This table holds lattice parameter a and density of 14 crystals of the WC type. None of it is measured. I calculated everything with CHGNet 0.3.0 in the chgnet package. I took the mean atomic mass from the formula, not from the calculations.

```
crystal,a (Å),mean atomic mass (u),density (g/cm³)
PtIr,2.791,193.7,21.3
IrRu,2.749,146.6,17.1
TaN,2.937,97.5,14.8
LiIr,2.667,99.6,12.1
LiPt,2.762,101.0,11.9
NiPd,2.713,82.6,10.2
CoPd,2.701,82.7,10.2
CoCu,2.509,61.2,8.9
NbC,3.070,52.5,7.3
CrN,2.677,33.0,6.8
LiRh,2.698,54.9,6.8
LiPd,2.808,56.7,6.7
AlCo,2.786,43.0,5.8
LiMg,3.145,15.6,1.2
```

Of all entries, LiMg has the largest lattice parameter a (3.145 Å) and CoCu the smallest (2.509 Å). In this table the lattice parameter a does not follow the density in any clear way.